## Surface energy and work function across films with (10-10) faces

Here we give the surface energy and work function for 17 films with (10-10) faces. These are calculated values, obtained with PBEsol in SIESTA 5.4.2.

| crystal | crystal structure | film | surface energy (J/m²) | work function (eV) |
|---|---|---|---|---|
| Ru(10-10) | hcp | 14.0 Å | 3.614 | 4.668 |
| Ti3CN2(10-10) | P-3m1 | 5.2 Å | 3.533 | 3.549 |
| TaN(10-10) | P-62m | 12.0 Å | 3.179 | 4.005 |
| ZrTiN2(10-10) | R-3m | 4.5 Å | 3.086 | 3.542 |
| Hf2S(10-10) | P6_3/mmc | 11.6 Å | 2.386 | 3.503 |
| TiMoN2(10-10) | P-3m1 | 9.8 Å | 2.354 | 4.076 |
| NiPdSi(10-10) | P-62m | 21.1 Å | 2.240 | 4.666 |
| GaAgO2(10-10) | R-3m | 4.3 Å | 1.975 | 5.549 |
| Al2Ru(10-10) | CdI2 type | 14.8 Å | 1.924 | 4.164 |
| ScAuGe(10-10) | P6_3mc | 7.5 Å | 1.769 | 4.575 |
| CoSn(10-10) | P6/mmm | 12.1 Å | 1.595 | 4.051 |
| Ti3Nb3Bi2(10-10) | R32 | 4.3 Å | 1.549 | 3.549 |
| CoCuSn2(10-10) | P-3m1 | 6.9 Å | 1.389 | 4.117 |
| BaCu4As2(10-10) | R-3m | 3.6 Å | 1.261 | 3.509 |
| Al3Cu(10-10) | P-3m1 | 7.3 Å | 0.929 | 3.801 |
| NiTe2(10-10) | CdI2 type | 10.0 Å | 0.702 | 4.791 |
| SnPb2Te2Se(10-10) | P-3m1 | 3.8 Å | 0.619 | 3.932 |

Set against the surface energy, the work function of these crystals shows no evident trend. Among the crystals that contain titanium, 4 in number, the mean work function is 3.679 eV, against 4.256 eV among the others.